# Computed outward shift of the neighbours and maximum shift of a host atom for gallium vacancies

For 12 gallium vacancies, the table lists the outward shift of the neighbours and maximum shift of a host atom as computed with r2SCAN. I ran all calculations in VASP.

```
crystal       crystal structure                                                defect  mean outward shift of neighbours (Å)  max. shift of a host atom (Å)
GaInAs2                     R3m                          Ga vacancy, cell of 27 atoms                                -0.587                          2.215
GaSb                zinc blende                          Ga vacancy, cell of 31 atoms                                -0.333                          0.333
Al2Ga3Sb3As2                R3m  Ga vacancy (next to 1 As and 3 Sb), cell of 29 atoms                                -0.314                          0.359
Al2GaSb3                   P3m1            Ga vacancy (site 2 of 2), cell of 35 atoms                                -0.264                          0.269
Al2Ga3InSb6                P3m1            Ga vacancy (site 2 of 3), cell of 35 atoms                                -0.263                          0.278
Ga3SbAs2                     Cm            Ga vacancy (site 1 of 6), cell of 35 atoms                                -0.153                          0.202
AlGa3AsP3                  P3m1   Ga vacancy (next to 3 As and 1 P), cell of 31 atoms                                -0.106                          0.164
GaAlAs2                      Cm            Ga vacancy (site 1 of 2), cell of 31 atoms                                -0.101                          0.192
YGa3                 Cu3Au type                          Ga vacancy, cell of 31 atoms                                -0.029                          0.051
Ga2Pt              antifluorite                          Ga vacancy, cell of 23 atoms                                 0.061                          0.065
Ga2Te5                     I4/m                          Ga vacancy, cell of 27 atoms                                 0.071                          0.229
SrGa2                    P6/mmm                          Ga vacancy, cell of 23 atoms                                 0.082                          0.082
```

- A larger maximum shift of a host atom mostly goes along with a smaller outward shift of the neighbours in this set.
- An exception is found for the Ga vacancy in Ga2Te5 and the Ga vacancy in AlGa3AsP3: the maximum shift of a host atom of the Ga vacancy in Ga2Te5 is larger (0.229 Å against 0.164 Å), yet its outward shift of the neighbours is larger (0.071 Å against -0.106 Å).
- Of all entries, the Ga vacancy in GaInAs2 has the largest maximum shift of a host atom (2.215 Å) and the Ga vacancy in YGa3 the smallest (0.051 Å).